For 14 crystals that contain tin, the density and density of states near the Fermi level were calculated with r2SCAN+rVV10 using VASP 6.6.1, and the results are given in the following table.

```json
[
  {"crystal": "GeSn3Pb4", "structure": "Cm", "density (g/cm³)": 7.2, "DOS within 0.2 eV of the Fermi level (states/eV per atom)": 0.161},
  {"crystal": "Si3GeSnC3", "structure": "P3m1", "density (g/cm³)": 4.6, "DOS within 0.2 eV of the Fermi level (states/eV per atom)": 0.188},
  {"crystal": "SiSn3C2", "structure": "P3m1", "density (g/cm³)": 6.0, "DOS within 0.2 eV of the Fermi level (states/eV per atom)": 0.270},
  {"crystal": "CdSnTe2", "structure": "P4mm", "density (g/cm³)": 6.1, "DOS within 0.2 eV of the Fermi level (states/eV per atom)": 0.273},
  {"crystal": "ReSnS4", "structure": "P-6m2", "density (g/cm³)": 5.9, "DOS within 0.2 eV of the Fermi level (states/eV per atom)": 0.333},
  {"crystal": "SiSn", "structure": "I-4m2", "density (g/cm³)": 5.7, "DOS within 0.2 eV of the Fermi level (states/eV per atom)": 0.374},
  {"crystal": "GeSnCl2O2", "structure": "P4mm", "density (g/cm³)": 5.0, "DOS within 0.2 eV of the Fermi level (states/eV per atom)": 0.408},
  {"crystal": "TiSnTe4", "structure": "P3m1", "density (g/cm³)": 6.1, "DOS within 0.2 eV of the Fermi level (states/eV per atom)": 0.418},
  {"crystal": "Sn3C", "structure": "P3m1", "density (g/cm³)": 6.5, "DOS within 0.2 eV of the Fermi level (states/eV per atom)": 0.434},
  {"crystal": "PtSn2", "structure": "P-3m1", "density (g/cm³)": 10.5, "DOS within 0.2 eV of the Fermi level (states/eV per atom)": 0.450},
  {"crystal": "Ni2AuSn", "structure": "Heusler", "density (g/cm³)": 12.6, "DOS within 0.2 eV of the Fermi level (states/eV per atom)": 0.491},
  {"crystal": "InAuPdSn", "structure": "F-43m", "density (g/cm³)": 11.3, "DOS within 0.2 eV of the Fermi level (states/eV per atom)": 0.508},
  {"crystal": "ScHfSn", "structure": "P4/nmm", "density (g/cm³)": 8.2, "DOS within 0.2 eV of the Fermi level (states/eV per atom)": 0.564},
  {"crystal": "SnPb", "structure": "CsCl type", "density (g/cm³)": 9.5, "DOS within 0.2 eV of the Fermi level (states/eV per atom)": 0.575}
]
```

The table showed a tendency for the density to be higher in crystals where the density of states near the Fermi level was higher. One exception was GeSnCl2O2, whose density of states near the Fermi level of 0.408 states/eV per atom was higher than the 0.161 states/eV per atom of GeSn3Pb4, while its density, 5.0 g/cm³, was lower than that of GeSn3Pb4, 7.2 g/cm³. In the comparison of SnPb with Ni2AuSn, the tendency did not hold either. SnPb reached the higher density of states near the Fermi level of the two (0.575 states/eV per atom versus 0.491 states/eV per atom), yet its density (9.5 g/cm³) was lower than that of Ni2AuSn (12.6 g/cm³). No crystal in the table exceeded Ni2AuSn in density (12.6 g/cm³), and none fell below Si3GeSnC3 (4.6 g/cm³). Splitting the table gave a mean density of 5.4 g/cm³ for the 3 crystals that contain silicon and of 8.1 g/cm³ for the others.

It should be kept in mind that calculations of this kind did not establish that each crystal could be prepared, and some existed only in theory.